## Formation energy and mean nearest-neighbour distance of crystals of three elements

r2SCAN+rVV10 calculations in VASP supplied the formation energy and mean nearest-neighbour distance of the 20 crystals of three elements in the following table.

<table>
<tr><th>crystal</th><th>formation energy (eV/atom)</th><th>mean nearest-neighbour distance (Å)</th></tr>
<tr><td>La2GeBr2 (R-3m)</td><td>-1.867</td><td>3.0779</td></tr>
<tr><td>PbSb2O6 (P-31m)</td><td>-1.672</td><td>2.0578</td></tr>
<tr><td>SrMgTe2 (P4/mmm)</td><td>-1.373</td><td>3.1853</td></tr>
<tr><td>Hf2AlN (P6_3/mmc)</td><td>-1.261</td><td>2.4038</td></tr>
<tr><td>HfPtS4 (P2/m)</td><td>-1.113</td><td>2.4404</td></tr>
<tr><td>Ti2WSe6 (C2/m)</td><td>-0.967</td><td>2.5381</td></tr>
<tr><td>Si2GeN4 (R3m)</td><td>-0.872</td><td>1.8453</td></tr>
<tr><td>Na4Se5S (Cm)</td><td>-0.786</td><td>2.5806</td></tr>
<tr><td>VAlOs2 (Heusler)</td><td>-0.593</td><td>2.5946</td></tr>
<tr><td>Nb4Te7Se (Cm)</td><td>-0.581</td><td>2.7398</td></tr>
<tr><td>Sn8Se5S3 (P1)</td><td>-0.496</td><td>2.6693</td></tr>
<tr><td>Ti3TaSi4 (Pmmm)</td><td>-0.471</td><td>2.5941</td></tr>
<tr><td>PtSnSe4 (C2/m)</td><td>-0.459</td><td>2.5544</td></tr>
<tr><td>EuRu4Sb12 (Im-3)</td><td>-0.377</td><td>2.6761</td></tr>
<tr><td>LiIr2Sn (Heusler)</td><td>-0.342</td><td>2.6638</td></tr>
<tr><td>GeSeS (P6_3mc)</td><td>-0.241</td><td>2.4692</td></tr>
<tr><td>Sb4Te3S3 (C2/m)</td><td>-0.172</td><td>2.7608</td></tr>
<tr><td>GaBP2 (P-3m1)</td><td>0.250</td><td>2.1885</td></tr>
<tr><td>GeSn3C4 (Pmm2)</td><td>0.784</td><td>2.0082</td></tr>
<tr><td>GePb3C4 (Pmm2)</td><td>0.978</td><td>2.0561</td></tr>
</table>

The highest formation energy belongs to GePb3C4 (0.978 eV/atom) and the lowest to La2GeBr2 (-1.867 eV/atom). Ordering the crystals by formation energy does not bring the mean nearest-neighbour distance into any recognisable order.